## Table of band gaps for crystals that contain barium

This table gives band gaps for 6 crystals that contain barium. Calculations done in GPAW at the PBEsol+D3 level. Relaxation was done separately, with HSE06. Mean atomic mass is not a calculated result. It follows from the formula.

| crystal | structure | band gap (eV) | mean atomic mass (u) |
|---|---|---|---|
| Ba2BiSbO6 | R-3 | 1.86 | 70 |
| BaCu2O2 | I4_1/amd | 1.30 | 59 |
| Ba2GaIn3O8 | P3 | 1.72 | 58 |
| BaLiCuO2 | Imma | 2.01 | 48 |
| Ba2Al3GaO8 | P3 | 3.74 | 40 |
| BaLi2O2 | I4_1/amd | 2.75 | 37 |

Where the band gap is larger, the mean atomic mass is mostly lower. Compare Ba2BiSbO6 and BaCu2O2. Ba2BiSbO6 has the larger band gap, 1.86 eV against 1.30 eV. But its mean atomic mass is higher, 70 u against 59 u. Ba2Al3GaO8 has the largest band gap in the table, 3.74 eV. BaCu2O2 has the smallest, 1.30 eV.

Band gaps here come from PBEsol+D3. They are usually smaller than measured values. Some of these crystals exist only on paper. Whether all of them can be made is not shown by these calculations.